The table lists the volume per atom and minimum optical phonon frequency of 14 crystals that contain nitrogen, calculated with PBEsol in the unnamed code. Unlike the other columns, the mean atomic mass comes from the formula, not from the calculations.

| crystal | structure | volume per atom (Å³) | min. optical phonon at Γ (cm⁻¹) | mean atomic mass (u) |
|---|---|---|---|---|
| Y3Sc2AlN6 | C2/m | 12.390 | -237.3 | 39 |
| HfNbV2N4 | P4/mmm | 9.898 | -48.1 | 54 |
| Sc3Ga2N5 | Immm | 10.472 | 17.2 | 34 |
| InN | R3m | 15.490 | 52.4 | 64 |
| Al2InAsN4 | P-42m | 12.704 | 61.1 | 37 |
| ZrTi3N2 | Amm2 | 12.953 | 73.1 | 44 |
| HfAlCN | P3m1 | 11.017 | 88.9 | 58 |
| YSc3InN5 | R3m | 12.047 | 89.8 | 41 |
| TaMo2N3 | P-6m2 | 10.058 | 90.5 | 69 |
| CaAsCN | R3m | 20.445 | 100.0 | 35 |
| Y3HfN4 | Cmmm | 13.393 | 113.6 | 63 |
| ZrIn3N4 | Pm-3m | 12.709 | 117.6 | 61 |
| Al5Ga3N8 | Pm | 10.806 | 120.8 | 29 |
| Al2Ga3N5 | Imm2 | 11.012 | 131.0 | 33 |

Across this table, minimum optical phonon frequency and mean atomic mass vary without a clear connection. The minimum optical phonon frequency of HfAlCN, 88.9 cm⁻¹, is close to that of YSc3InN5, 89.8 cm⁻¹. The mean atomic mass is not: 58 u for HfAlCN, 41 u for YSc3InN5. Al2Ga3N5 has the highest minimum optical phonon frequency in the table, 131.0 cm⁻¹. Y3Sc2AlN6 has the lowest minimum optical phonon frequency, -237.3 cm⁻¹.

A negative sign on a phonon frequency in the table marks it as imaginary. Such a frequency tells us the structure is unstable in this form.